The table below collects the shear modulus and maximum zone-centre phonon frequency without LO shift for 10 crystals that contain copper. Every value comes from a PET-OMat-S calculation carried out in UPET.

| crystal | shear modulus (GPa) | max. phonon at Γ, no LO shift (cm⁻¹) |
|---|---|---|
| Cu3Pt7 (C2) | 57.74 | 196.2 |
| Al5Cu4Ag (Cm) | 49.37 | 365.2 |
| MgCuSe2 (R3m) | 10.06 | 288.5 |
| In3CuAu2Sn6 (P-3m1) | 8.30 | 149.5 |
| Ba3Cu2As4 (C2/m) | 23.76 | 229.1 |
| GaCu6Bi (Pmm2) | 20.82 | 224.7 |
| Ni2Cu5 (C2/m) | 62.60 | 266.4 |
| GaCuHg2Se3S (Cm) | 19.93 | 282.2 |
| ThCu2 (P6/mmm) | 25.26 | 193.3 |
| Ni2CuSn (Amm2) | 51.56 | 243.4 |

No clear trend connects the maximum zone-centre phonon frequency without LO shift with the shear modulus here. Among the crystals listed, the highest maximum zone-centre phonon frequency without LO shift belongs to Al5Cu4Ag (365.2 cm⁻¹) and the lowest maximum zone-centre phonon frequency without LO shift to In3CuAu2Sn6 (149.5 cm⁻¹).